### Crystals that contain thallium: calculated density, maximum zone-centre phonon frequency without LO shift and volume per atom

The table that follows reports the density, maximum zone-centre phonon frequency without LO shift and volume per atom of 14 crystals that contain thallium, each calculated with LDA in CP2K.

```
crystal           density (g/cm³)  max. phonon at Γ, no LO shift (cm⁻¹)  volume per atom (Å³)
GaTlCu2S4 (I-4)              5.63                                   336                  19.5
GaTlTeSe (R3m)               6.89                                   239                  29.0
Tl3Br2Cl (P-6m2)             6.91                                   154                  32.4
InTlS2 (R-3m)                6.96                                   275                  22.9
TlAgSe2 (I-42d)              7.03                                   188                  27.8
TlCuTe2 (I-42d)              7.18                                   193                  30.3
Tl5CuSe8 (P-42m)             7.38                                   202                  27.6
InTlSe2 (I4/mcm)             7.51                                   235                  26.4
InTlSe3 (R3m)                7.62                                   173                  24.2
InTlTe3 (R3m)                7.83                                   126                  29.8
Tl3I2Br (P4/mmm)             8.06                                   104                  32.5
ScTlO2 (R-3m)                8.40                                   518                  13.9
AlTlCu (Fmmm)                8.67                                   370                  18.8
YTl (CsCl type)              9.67                                   103                  25.2
```

Across these crystals, knowing the maximum zone-centre phonon frequency without LO shift says little about the density. The highest density in the table belongs to YTl (9.67 g/cm³), and the lowest belongs to GaTlCu2S4 (5.63 g/cm³).